The table lists the Fermi velocities of 7 crystals that contain copper, calculated with r2SCAN+D3(BJ) in GPAW. Structural relaxation preceded these calculations and was carried out with PBE+D3(BJ). No calculation is involved in the mean atomic mass, which is determined by the formula.

```
crystal	mean atomic mass (u)	mean Fermi velocity (×10⁵ m/s)
CuCl2 (R-3m)	44.8	1.401
AlCuO2 (P4/mmm)	30.6	1.785
CuCl2 (fluorite)	44.8	1.801
CuHgBr2 (P-4m2)	106.0	2.478
AlCuAsBr (R3m)	61.3	6.310
CuTe (Pmmn)	95.6	7.058
AlCuAsI (R3m)	73.1	7.543
```

AlCuAsI shows the highest Fermi velocity, 7.543 ×10⁵ m/s, while CuCl2 (R-3m) shows the lowest Fermi velocity, 1.401 ×10⁵ m/s. As a rule, though with exceptions, the crystals with a higher Fermi velocity also have a higher mean atomic mass. The tendency does not hold for AlCuAsI and CuHgBr2. The Fermi velocity of AlCuAsI is higher, 7.543 ×10⁵ m/s against 2.478 ×10⁵ m/s, but its mean atomic mass, 73.1 u, is lower than that of CuHgBr2, 106.0 u.